We calculated in-plane Young's modulus, mean nearest-neighbour distance and effective electron mass for 8 single layers. The method was PBEsol and the program was ABINIT 10.8.3. The results are collected in the table below.

| crystal | in-plane Young's modulus (N/m) | mean nearest-neighbour distance (Å) | electron mass (mₑ) |
|---|---|---|---|
| GaSe | 73.6 | 2.4456 | 0.2 |
| PbI2 | 13.6 | 3.2156 | 0.3 |
| GaTe | 59.4 | 2.5456 | 0.3 |
| PbBr2 | 14.1 | 3.0270 | 0.3 |
| SnS2 | 70.7 | 2.5711 | 0.3 |
| PbCl2 | 15.8 | 2.8947 | 0.4 |
| GaS | 82.9 | 2.3307 | 0.5 |
| MoTe2 | 89.5 | 2.7141 | 0.6 |

Sorting the rows by in-plane Young's modulus reveals a pattern. Crystals whose in-plane Young's modulus is higher tend to have a mean nearest-neighbour distance that is smaller, though not in every case. The tendency does not hold everywhere. Take MoTe2 and GaSe. The in-plane Young's modulus of MoTe2 is 89.5 N/m and that of GaSe is 73.6 N/m, so MoTe2 has the higher in-plane Young's modulus. Even so, the mean nearest-neighbour distance of MoTe2 is larger than that of GaSe, 2.7141 Å compared with 2.4456 Å. For the mean nearest-neighbour distance, the two ends of the range are PbI2 and GaS. PbI2 sits at the top with 3.2156 Å, and GaS sits at the bottom with 2.3307 Å.